In the following table, 13 crystals that contain calcium are compared by their heat capacity at 300 K and maximum zone-centre phonon frequency without LO shift, each value calculated with PET-OMAD-S in UPET.

| crystal | structure | isobaric heat capacity at 300 K (J/(K·mol of atoms)) | max. phonon at Γ, no LO shift (cm⁻¹) |
|---|---|---|---|
| CaCdO2 | P4/mmm | 22.18 | 396 |
| CaSi2 | I4_1/amd | 22.75 | 478 |
| CaSnB2O6 | R-3 | 16.21 | 1212 |
| CaBe2As2 | P-3m1 | 21.68 | 465 |
| CaZnC2O6 | R-3 | 16.14 | 1398 |
| CaGaSnH | P3m1 | 20.77 | 1248 |
| Ca2Sb | I4/mmm | 24.55 | 224 |
| CaPd2Si2 | I4/mmm | 23.46 | 384 |
| CaHg | CsCl type | 25.28 | 130 |
| CaPbTe2 | P4/mmm | 25.08 | 149 |
| CaPd2 | cubic Laves | 24.44 | 258 |
| CaPd2P2 | I4/mmm | 23.56 | 451 |
| CaPb3 | Cu3Au type | 25.70 | 145 |

- In most cases, a crystal with a higher maximum zone-centre phonon frequency without LO shift has a lower heat capacity at 300 K.
- An exception to the tendency is found in CaSi2 and CaCdO2, where the maximum zone-centre phonon frequency without LO shift is higher for CaSi2 (478 cm⁻¹ versus 396 cm⁻¹) while the heat capacity at 300 K of CaSi2 is higher (22.75 J/(K·mol of atoms) versus 22.18 J/(K·mol of atoms)).
- Of all the entries, CaPb3 reaches the highest heat capacity at 300 K and CaZnC2O6 the lowest heat capacity at 300 K, at 25.70 J/(K·mol of atoms) and 16.14 J/(K·mol of atoms) respectively.
- The 3 crystals that contain oxygen have a mean heat capacity at 300 K of 18.18 J/(K·mol of atoms), the others one of 23.73 J/(K·mol of atoms).